**Films with (010) faces that contain phosphorus: ionisation energy, band gap and electron affinity**

Here are the ionisation energy, band gap and electron affinity for 8 films with (010) faces that contain phosphorus. All values were calculated with HSE06, using VASP. Before these calculations, the structures had been relaxed with r2SCAN.

```
crystal             crystal structure    film  ionisation energy (eV)  band gap (eV)  electron affinity (eV)
In3SbP2(010)                     Imm2   6.4 Å                   4.905           0.68                    4.23
AlIn2SbP2(010)                   Imm2   6.4 Å                   4.964           0.40                    4.56
In3SbAsP(010)                      Cm   6.6 Å                   5.274           1.05                    4.23
In5AsP3N(010)                    Imm2   4.1 Å                   5.366           1.24                    4.13
OsP2(010)                        Pnnm   5.9 Å                   5.603           0.93                    4.67
Al3GaIn2As3P3(010)                 Cm  12.1 Å                   5.669           1.86                    3.81
AlGa3PN3(010)                      Cm   5.0 Å                   5.934           2.38                    3.56
MgGeP2(010)                    Pna2_1  12.2 Å                   5.957           2.16                    3.80
```

Of all the crystals here, AlGa3PN3(010) has the largest band gap (2.38 eV), while AlIn2SbP2(010) has the smallest (0.40 eV). As a rule, a larger band gap goes with a smaller electron affinity in this table, with some exceptions.

OsP2(010) and In3SbP2(010) go against this. The band gap of OsP2(010) is larger (0.93 eV against 0.68 eV), but its electron affinity is larger than that of In3SbP2(010) (4.67 eV against 4.23 eV). The 3 crystals that contain antimony have a mean band gap of 0.71 eV, the others one of 1.71 eV.